Listed are 6 crystals that contain phosphorus with their formation energy and density, each calculated with LDA in CP2K 2026.2.

```
crystal           formation energy (eV/atom)  density (g/cm³)
Mg2PBr (P-6m2)                       −0.7664              2.7
AlGaInP3 (Cm)                        −0.4009              3.9
Ga5AsP3N (R3m)                       −0.3115              4.8
Al2GaSb2P (P3m1)                     −0.2592              4.4
In4AsP3 (P-43m)                      −0.2146              5.1
InBAsP (R3m)                          0.1290              5.1
```

A mean density of 5.0 g/cm³ holds for the 3 crystals that contain arsenic, and one of 3.7 g/cm³ for the others. The density and the formation energy tend to increase together across the table. An exception is Ga5AsP3N: its density is higher than that of Al2GaSb2P (4.8 g/cm³ against 4.4 g/cm³), yet its formation energy is lower (−0.3115 eV/atom against −0.2592 eV/atom).

Calculations of this kind do not show whether all of these crystals can be made, and some exist only on paper.